### Computed minimum optical phonon frequency, elastic constant C11 and elastic constant C33 for crystals of three elements

Using UPET, PET-OMAD-S calculations were carried out for 14 crystals of three elements. The table holds their calculated minimum optical phonon frequency, elastic constant C11 and elastic constant C33.

```
crystal   structure  min. optical phonon at Γ (cm⁻¹)  C11 (GPa)  C33 (GPa)
La6MgIn      P4/mmm                             17.0         50       50.1
SrGaSb           R3                             19.0         16       65.0
LaAgPb5      P4/mmm                             33.5         50       57.4
CdPb3Te4       R-3m                             38.2         62       56.0
AlIn2As3      I-4m2                             49.8        101       79.9
Ti3Al3C5   P6_3/mmc                             73.1        413      357.1
Re3P2S3       P-62m                             74.2        327      233.3
PbTiO3         P4mm                             90.2        229       48.5
Nb5CN4         R-3m                             92.2        470      420.1
Nb4VC5         R-3m                            103.9        464      424.5
CaAl2Ga2      P-3m1                            106.8         77       57.8
HfTaC           R3m                            132.8        292      294.0
Hf2BC          R-3m                            135.6        356      316.3
TaVC2        P4/mmm                            166.9        522      635.7
```

Across the table, the minimum optical phonon frequency ranged from 17.0 cm⁻¹ for La6MgIn to 166.9 cm⁻¹ for TaVC2. The elastic constant C11 mostly rose with the minimum optical phonon frequency across the table. CaAl2Ga2 and Ti3Al3C5 went against this tendency. CaAl2Ga2 had the higher minimum optical phonon frequency (106.8 cm⁻¹ against 73.1 cm⁻¹), yet its elastic constant C11 (77 GPa) was lower than that of Ti3Al3C5 (413 GPa). Averaged over the 6 crystals that contain carbon, the minimum optical phonon frequency was 117.4 cm⁻¹, against 53.6 cm⁻¹ for the rest.